Crystals that contain palladium: calculated maximum atomic spin moment, degree of spin polarisation near the Fermi level and Fermi velocity

Using VASP at the TPSS level, I obtained the maximum atomic spin moment, degree of spin polarisation near the Fermi level and Fermi velocity for 7 crystals that contain palladium, as tabulated below. Before these calculations, I relaxed the crystal structures with a different method, PBE. The mean atomic mass in the table is not a result of the calculations but follows directly from each formula.

| crystal | structure | mean atomic mass (u) | max. spin moment of an atom (μB) | degree of spin polarisation (%) | mean Fermi velocity (×10⁵ m/s) |
|---|---|---|---|---|---|
| FePdRh2 | P4mm | 92.0 | 2.9 | 8 | 2.8 |
| FeCoPd | P3m1 | 73.7 | 2.8 | 72 | 2.6 |
| FeCo2Pd | P4mm | 70.0 | 2.8 | 62 | 3.5 |
| CoPd2Pt | Cm | 116.7 | 2.1 | 53 | 3.1 |
| CoPdPt | P3m1 | 120.1 | 2.0 | 66 | 3.8 |
| CoNiPd2 | Cm | 82.6 | 2.0 | 77 | 2.6 |
| Co3Pd | Cmmm | 70.8 | 1.8 | 76 | 2.8 |

In general, the degree of spin polarisation near the Fermi level is lower where the maximum atomic spin moment is larger, although the trend is not strict. Compare FeCoPd and CoPd2Pt. The maximum atomic spin moment of FeCoPd is larger (2.8 μB against 2.1 μB), but its degree of spin polarisation near the Fermi level is higher (72 % against 53 %), contrary to the tendency. I find a mean degree of spin polarisation near the Fermi level of 47 % for the 3 crystals that contain iron, and of 68 % for all others.